### Computed data for crystals of two elements: elastic constant C44, minimum direct gap and formation energy

All values in the table were calculated with LDA in CP2K 2026.2 and give the elastic constant C44, minimum direct gap and formation energy of 9 crystals of two elements.

| crystal | C44 (GPa) | minimum direct gap (eV) | formation energy (eV/atom) |
|---|---|---|---|
| BN (P6_3/mmc) | 4.33 | 3.44 | −1.5721 |
| MgS (wurtzite) | 18.67 | 3.07 | −1.4416 |
| SnC (P6_3mc) | 90.51 | 2.28 | 0.8254 |
| Y2Se3 (P-3m1) | 42.23 | 1.40 | −1.8130 |
| ZrS2 (CdI2 type) | 14.76 | 1.28 | −1.7700 |
| CdSe2 (Pa-3) | 24.06 | 0.68 | −0.3094 |
| Si5Sn3 (P-43m) | 57.66 | 0.61 | 0.1331 |
| Si5Sn3 (P-4m2) | 57.25 | 0.29 | 0.1373 |
| InSe (R3m) | 10.33 | 0.20 | −0.4960 |

Among these crystals, SnC has the highest elastic constant C44, at 90.51 GPa, and BN the lowest elastic constant C44, at 4.33 GPa. A higher elastic constant C44 mostly goes with a higher formation energy. Y2Se3 runs against this tendency: its elastic constant C44 is higher than that of InSe (42.23 GPa vs. 10.33 GPa), but its formation energy is lower (−1.8130 eV/atom vs. −0.4960 eV/atom). For the 3 crystals that contain tin, the mean elastic constant C44 is 68.47 GPa, compared with 19.06 GPa for the rest.